Crystals that contain copper: mean nearest-neighbour distance and density of states near the Fermi level

The table below lists the mean nearest-neighbour distance and density of states near the Fermi level of 15 crystals that contain copper, which we calculate with LDA in GPAW 26.7.0. The column for mean atomic mass comes from the formula alone and not from the calculations.

\begin{tabular}{lrrrr}
\hline
crystal & structure & mean nearest-neighbour distance (Å) & mean atomic mass (u) & DOS within 0.2 eV of the Fermi level (states/eV per atom) \\
\hline
Al4CuRu & P4/mmm & 2.489 & 45.42 & 0.453 \\
AlNiCu & Imm2 & 2.456 & 49.74 & 0.446 \\
MgCu2Ge & Heusler & 2.596 & 56.01 & 0.245 \\
Cu3PSe4 & P-43m & 2.335 & 67.19 & 0.293 \\
YCu2Ge2 & I4/mmm & 2.513 & 72.25 & 0.223 \\
NiCu2Ag & P4/mmm & 2.556 & 73.41 & 0.492 \\
Cu3Mo2 & P4/nmm & 2.522 & 76.51 & 0.604 \\
TiAlCuW & F-43m & 2.632 & 80.56 & 0.851 \\
TiCu2Pt & Heusler & 2.558 & 92.51 & 1.107 \\
In2Cu3Ag3 & Pmm2 & 2.686 & 92.99 & 0.315 \\
MgCuBi & half-Heusler & 2.708 & 98.94 & 0.179 \\
CuAg2Sn & Heusler & 2.770 & 99.50 & 0.211 \\
Cu3Ag3Pb2 & Pmm2 & 2.663 & 116.08 & 0.275 \\
AlCuPt2 & P4/mmm & 2.618 & 120.17 & 0.182 \\
Cu3Au3Sb2 & Pmm2 & 2.613 & 128.13 & 0.336 \\
\hline
\end{tabular}

CuAg2Sn has the largest mean nearest-neighbour distance in the table, 2.770 Å, and Cu3PSe4 has the smallest, 2.335 Å. Where the mean atomic mass is higher, the mean nearest-neighbour distance is mostly larger too. Cu3Au3Sb2 and In2Cu3Ag3 go against this tendency: Cu3Au3Sb2 has the higher mean atomic mass (128.13 u against 92.99 u), yet its mean nearest-neighbour distance is smaller (2.613 Å against 2.686 Å).